Please find below the maximum shift of a host atom, outward shift of the neighbours, defect formation energy and maximum gap near the Fermi level of 15 point defects in crystals that contain oxygen, which I calculated with LDA in CP2K.

```
crystal    crystal structure                                                                defect  max. shift of a host atom (Å)  mean outward shift of neighbours (Å)  defect formation energy (eV)  max. gap near the Fermi level (eV)
TiO2                   Fd-3m                                          Ti vacancy, cell of 23 atoms                          0.069                                -0.069                           8.5                               2.784
SiO2                P4_2/mnm                                           O vacancy, cell of 23 atoms                          0.080                                -0.055                           7.0                               3.729
BiBrO                 P4/nmm                                          Bi vacancy, cell of 23 atoms                          0.222                                 0.220                           6.7                               2.147
TiSi2O6                 C222                            O vacancy (next to 2 Si), cell of 35 atoms                          0.396                                -0.329                           5.7                               3.750
CaCdO2                P4/mmm                                   Cd-on-Ca antisite, cell of 32 atoms                          0.022                                 0.006                           4.2                               0.281
LaIO                  P4/nmm                                           I vacancy, cell of 23 atoms                          0.030                                -0.003                           4.1                               2.550
Hg2SO4                  P2/c                                          Hg vacancy, cell of 27 atoms                          0.547                                -0.090                           2.1                               1.666
Ge3SnO8                 Cmmm                     Sn-on-Ge antisite (site 1 of 2), cell of 24 atoms                          0.122                                 0.099                           0.7                               1.819
Ag2O                P4_2/nnm  O vacancy, +1.5% biaxial strain in the (001) plane, cell of 23 atoms                          0.361                                -0.354                           0.4                               0.682
CaTiSiO5                C2/c                                   Ti-on-Si antisite, cell of 32 atoms                          0.182                                 0.154                          -0.2                               3.163
GeSnO4                  Cmmm                                   Ge-on-Sn antisite, cell of 24 atoms                          0.126                                -0.098                          -0.2                               0.964
MgSn3O4                 I4mm                     Mg-on-Sn antisite (site 2 of 2), cell of 32 atoms                          0.134                                 0.067                          -1.7                               1.386
MgSnO2                    Pm                     Mg-on-Sn antisite (site 1 of 3), cell of 24 atoms                          0.335                                 0.030                          -1.9                               1.260
SiGe2SnO8                 P2                     Si-on-Ge antisite (site 1 of 2), cell of 24 atoms                          0.079                                -0.068                          -2.9                               2.583
MgAlGaO4                 R3m                                   Al-on-Ga antisite, cell of 28 atoms                          0.061                                -0.056                          -3.3                               3.078
```

There is no evident connection between the defect formation energy and the maximum gap near the Fermi level among these crystals. The maximum gap near the Fermi level is largest for the O vacancy in TiSi2O6 and smallest for the Cd-on-Ca antisite in CaCdO2, at 3.750 eV and 0.281 eV.

I have treated the defects as neutral, and the energies are stated relative to the pure elements, with which atoms are exchanged.